A computational survey of density and minimum optical phonon frequency in crystals of space group Pmm2

For 10 crystals of space group Pmm2, the table lists the density and minimum optical phonon frequency as computed with PBEsol. I ran all calculations in VASP.

```json
[
  {"crystal": "SrCdAsI", "density (g/cm³)": 4.1, "min. optical phonon at Γ (cm⁻¹)": 19.07},
  {"crystal": "MgZnHg2Te4", "density (g/cm³)": 6.4, "min. optical phonon at Γ (cm⁻¹)": 19.21},
  {"crystal": "Al4Bi2SbP", "density (g/cm³)": 5.0, "min. optical phonon at Γ (cm⁻¹)": 36.11},
  {"crystal": "NiCu2Ag3Sn2", "density (g/cm³)": 9.8, "min. optical phonon at Γ (cm⁻¹)": 45.71},
  {"crystal": "AlIn3As2P2", "density (g/cm³)": 4.8, "min. optical phonon at Γ (cm⁻¹)": 52.09},
  {"crystal": "BeCdTeSe", "density (g/cm³)": 5.5, "min. optical phonon at Γ (cm⁻¹)": 64.44},
  {"crystal": "NbCrSiC", "density (g/cm³)": 6.4, "min. optical phonon at Γ (cm⁻¹)": 119.69},
  {"crystal": "NiPtSiGe", "density (g/cm³)": 10.8, "min. optical phonon at Γ (cm⁻¹)": 126.27},
  {"crystal": "CoNiSiGe", "density (g/cm³)": 7.7, "min. optical phonon at Γ (cm⁻¹)": 147.35},
  {"crystal": "Si3GeC4", "density (g/cm³)": 4.0, "min. optical phonon at Γ (cm⁻¹)": 214.49}
]
```

Sorting the crystals by density reveals no clear pattern in the minimum optical phonon frequency. Among the crystals, 3 contain nickel. Their mean density is 9.4 g/cm³, compared with 5.2 g/cm³ for the others. NiPtSiGe shows the highest density in the table, 10.8 g/cm³, while Si3GeC4 shows the lowest, 4.0 g/cm³. Whether all of these crystals can actually be made is not addressed by the calculations, and some of them exist only on paper.